For 6 crystals of the CsCl type, the mean nearest-neighbour distance, density and minimum direct gap were calculated with TPSS. The calculations were done in VASP 6.6.1. The table shows the results. The calculations did not produce the mean atomic mass. It was worked out from the formula.

```json
[
  {"crystal": "CsBr", "mean nearest-neighbour distance (Å)": 3.80, "density (g/cm³)": 4.20, "mean atomic mass (u)": 106, "minimum direct gap (eV)": 4.6},
  {"crystal": "RbBr", "mean nearest-neighbour distance (Å)": 3.63, "density (g/cm³)": 3.71, "mean atomic mass (u)": 83, "minimum direct gap (eV)": 4.4},
  {"crystal": "RbI", "mean nearest-neighbour distance (Å)": 3.89, "density (g/cm³)": 3.89, "mean atomic mass (u)": 106, "minimum direct gap (eV)": 3.9},
  {"crystal": "NaI", "mean nearest-neighbour distance (Å)": 3.51, "density (g/cm³)": 3.75, "mean atomic mass (u)": 75, "minimum direct gap (eV)": 3.0},
  {"crystal": "TlBr", "mean nearest-neighbour distance (Å)": 3.46, "density (g/cm³)": 7.41, "mean atomic mass (u)": 142, "minimum direct gap (eV)": 1.9},
  {"crystal": "InBr", "mean nearest-neighbour distance (Å)": 3.41, "density (g/cm³)": 5.30, "mean atomic mass (u)": 97, "minimum direct gap (eV)": 0.9}
]
```

When the minimum direct gap is larger, the mean nearest-neighbour distance is usually larger too. One exception can be seen when CsBr is compared with RbI. CsBr has the larger minimum direct gap, 4.6 eV against 3.9 eV. But its mean nearest-neighbour distance is smaller, 3.80 Å against 3.89 Å.